## Crystals of space group Fm-3m that contain iodine: formation energy and lattice parameter a

Using SevenNet-0 in SevenNet, we obtain the formation energy and lattice parameter a of 9 crystals of space group Fm-3m that contain iodine. The table below lists the results. The calculations do not establish that all of these crystals can be made. Several of them exist only in theory.

```
crystal,formation energy (eV/atom),a (Å)
Li8ICl7,-1.77,10.507
Cs2LiLaI6,-1.63,12.286
Li8I7Cl,-1.36,11.873
RbK2BiI6,-1.13,12.985
Rb2SnI6,-1.04,11.781
NaPb2IO6,-0.96,8.294
RbNa2BiI6,-0.89,12.847
K2ReI6,-0.80,11.427
RbLi2BiI6,-0.76,12.862
```

RbK2BiI6 has the largest lattice parameter a in the table, 12.985 Å, and NaPb2IO6 has the smallest, 8.294 Å. The table shows no clear relation between the lattice parameter a and the formation energy. The series RbLi2BiI6 12.862 Å, RbNa2BiI6 12.847 Å, RbK2BiI6 12.985 Å replaces one element by the next one down its group, but the lattice parameter a does not change in one direction throughout.